Table contents: density and mean nearest-neighbour distance of 16 crystals that contain barium, from PET-OMat-S+D3(BJ) calculations performed with UPET 0.3.1.

| crystal | structure | density (g/cm³) | mean nearest-neighbour distance (Å) |
|---|---|---|---|
| BaCa2AsP | P4mm | 3.04 | 2.85 |
| BaMg2P2 | P-3m1 | 3.37 | 2.74 |
| BaBeS2 | P3m1 | 3.51 | 2.33 |
| BaBeTe2 | P3m1 | 4.79 | 2.66 |
| BaReH9 | P6_3/mmc | 5.00 | 1.79 |
| BaCaTi2O6 | Fm-3m | 5.01 | 2.13 |
| Ba2SO | R-3m | 5.05 | 2.92 |
| Ba4As2O | I4/mmm | 5.15 | 2.90 |
| Ba3SrO4 | Pm-3m | 5.68 | 2.74 |
| BaSrZr2O6 | Amm2 | 5.72 | 2.24 |
| BaSe | CsCl type | 5.79 | 3.43 |
| BaCu2S2 | I4/mmm | 5.91 | 2.54 |
| BaAg2S2 | P-3m1 | 5.92 | 2.73 |
| BaZr2PbO6 | P4/mmm | 7.04 | 2.26 |
| Ba4Sn5PbO15 | P4/mmm | 7.38 | 2.24 |
| BaSrHf2O6 | Fm-3m | 7.88 | 2.25 |

Mean nearest-neighbour distance varies independently of density across the listed crystals, as far as the table shows. For the subset of 8 crystals that contain oxygen, the mean density is 6.11 g/cm³. For the remaining crystals it is 4.67 g/cm³.